Crystals of three elements compared by degree of spin polarisation near the Fermi level and mean nearest-neighbour distance

The table lists the degree of spin polarisation near the Fermi level and mean nearest-neighbour distance of 9 crystals of three elements, calculated with PBE in the unnamed plane-wave code. The formula alone fixes the mean atomic mass, so it is not a calculated result.

```
crystal	mean atomic mass (u)	degree of spin polarisation (%)	mean nearest-neighbour distance (Å)
Fe5Ni4Pt (Pmmm)	70.9	43.08	2.49
Co3Ni2W2 (I4mm)	94.6	53.46	2.52
Mn2AlBi (Pmn2_1)	86.5	46.22	2.64
CoNi2Ru (C2/m)	69.3	20.37	2.53
Mn3Co3Sn2 (Amm2)	72.4	37.11	2.53
SrEu3O4 (Pm-3m)	75.9	85.20	2.55
Cr3NiC4 (Pmmm)	32.8	3.90	2.03
PrNi2Sb2 (I4/mmm)	100.4	75.70	2.69
MnAl2Co (P4/mmm)	42.0	5.83	2.50
```

The table shows a tendency for the degree of spin polarisation near the Fermi level to increase with the mean atomic mass. Compare Co3Ni2W2 with SrEu3O4: Co3Ni2W2 has the higher mean atomic mass (94.6 u versus 75.9 u) but the lower degree of spin polarisation near the Fermi level (53.46 % versus 85.20 %). The degree of spin polarisation near the Fermi level peaks at 85.20 % for SrEu3O4 and bottoms out at 3.90 % for Cr3NiC4.